The 17 crystals that contain tantalum in the table below were treated with rev-vdW-DF2 in VASP, and their calculated formation energy and mean nearest-neighbour distance are listed. The column for mean atomic mass requires no calculation, since it is fixed by the formula of each crystal.

| crystal | structure | formation energy (eV/atom) | mean nearest-neighbour distance (Å) | mean atomic mass (u) |
|---|---|---|---|---|
| TaSi4SnC4 | R3m | 0.015 | 1.997 | 46.00 |
| Ta2NbReTe8 | P3m1 | -0.218 | 2.778 | 138.48 |
| TaAl3 | I4/mmm | -0.319 | 2.719 | 65.47 |
| TaTe2 | C2/m | -0.349 | 2.750 | 145.38 |
| TaPt2Te3Se3 | P3m1 | -0.374 | 2.633 | 132.31 |
| Ta2Al3Rh | P6_3/mmc | -0.544 | 2.617 | 90.96 |
| TaW3Se8 | P-6m2 | -0.606 | 2.561 | 113.69 |
| TaCrSe4 | Pmn2_1 | -0.632 | 2.516 | 91.47 |
| Ta2NbReSe8 | P3m1 | -0.654 | 2.585 | 106.07 |
| TaNbTe2SeS | P3m1 | -0.676 | 2.630 | 106.68 |
| TaSnSe2S2 | Pm | -0.677 | 2.538 | 86.95 |
| Ta2PdSe6 | C2/m | -0.680 | 2.543 | 104.68 |
| TaW3SeS7 | P3m1 | -0.961 | 2.442 | 86.32 |
| Ta3Nb3CN5 | P4mm | -1.017 | 2.206 | 75.30 |
| TaNbW2S8 | P-6m2 | -1.072 | 2.445 | 74.83 |
| TaI2Cl2 | Immm | -1.166 | 2.529 | 101.13 |
| TaPb3PO8 | R3m | -2.051 | 1.871 | 73.96 |

A higher mean atomic mass is, on the whole, accompanied by a larger mean nearest-neighbour distance. This tendency is not without exceptions. TaI2Cl2 has a higher mean atomic mass than TaAl3 (101.13 u against 65.47 u), yet its mean nearest-neighbour distance is smaller (2.529 Å against 2.719 Å). Values of the mean nearest-neighbour distance range from 1.871 Å for TaPb3PO8 to 2.778 Å for Ta2NbReTe8.